Computed band gap, density and lattice parameter a of crystals of space group R-3m that contain nitrogen

We ran TPSS calculations in VASP on 11 crystals of space group R-3m that contain nitrogen, and the table shows the resulting band gap, density and lattice parameter a. While the other values are calculated, the mean atomic mass is read off from the composition given by the formula.

| crystal | band gap (eV) | density (g/cm³) | a (Å) | mean atomic mass (u) |
|---|---|---|---|---|
| ScAlN2 | 0.78 | 4.17 | 3.053 | 25 |
| YAlN2 | 0.67 | 5.19 | 3.216 | 36 |
| YGaN2 | 1.53 | 6.40 | 3.304 | 47 |
| ZnSnN2 | 0.48 | 7.70 | 3.192 | 53 |
| Ca2NCl | 2.40 | 2.80 | 3.664 | 32 |
| YInN2 | 1.53 | 7.01 | 3.434 | 58 |
| Sc3AlN4 | 0.26 | 4.22 | 3.123 | 27 |
| ScGaN2 | 1.47 | 5.61 | 3.132 | 36 |
| SrCN2 | 3.60 | 3.03 | 4.006 | 32 |
| Sc3GaN4 | 0.55 | 4.91 | 3.163 | 33 |
| ZnGeN2 | 0.90 | 7.12 | 2.972 | 42 |

Looking at the lattice parameter a, the values span from 2.972 Å for ZnGeN2 to 4.006 Å for SrCN2. Crystals with a larger band gap mostly have a larger lattice parameter a as well, although the trend is not strict. The tendency does not hold for ZnGeN2 and ZnSnN2. Although the band gap of ZnGeN2 is larger (0.90 eV against 0.48 eV), its lattice parameter a is smaller than that of ZnSnN2 (2.972 Å against 3.192 Å). ScGaN2 and YAlN2 also go against the tendency. The band gap of ScGaN2 is larger at 1.47 eV, compared with 0.67 eV for YAlN2, but its lattice parameter a is smaller, 3.132 Å against 3.216 Å.